Using MACE with MACE-MPA-0, we calculated the elastic constant C11 and maximum zone-centre phonon frequency without LO shift of 8 crystals that contain calcium. The results are tabulated here.

| crystal | C11 (GPa) | max. phonon at Γ, no LO shift (cm⁻¹) |
|---|---|---|
| CaY2CrO6 (R-3) | 230 | 614 |
| Sr2CaTe3 (P-3m1) | 62 | 189 |
| CaLaPO (R-3m) | 97 | 455 |
| Ca3TiO5 (I4/mcm) | 145 | 809 |
| Ca2SbPO6 (Fm-3m) | 223 | 810 |
| BaCaGe2O6 (P4/mmm) | 256 | 720 |
| BaCa3O (Pm-3m) | 27 | 197 |
| CaAg4Sb2 (R-3m) | 90 | 144 |

The highest maximum zone-centre phonon frequency without LO shift in the table belongs to Ca2SbPO6 (810 cm⁻¹), the lowest to CaAg4Sb2 (144 cm⁻¹). The data show a tendency for maximum zone-centre phonon frequency without LO shift to be higher where elastic constant C11 is higher. An exception is CaY2CrO6, whose elastic constant C11 of 230 GPa exceeds that of Ca3TiO5 (145 GPa), yet whose maximum zone-centre phonon frequency without LO shift (614 cm⁻¹) is lower than that of Ca3TiO5 (809 cm⁻¹). Likewise, BaCaGe2O6 shows a higher elastic constant C11 than Ca2SbPO6 (256 GPa versus 223 GPa), while its maximum zone-centre phonon frequency without LO shift (720 cm⁻¹) is lower than that of Ca2SbPO6 (810 cm⁻¹).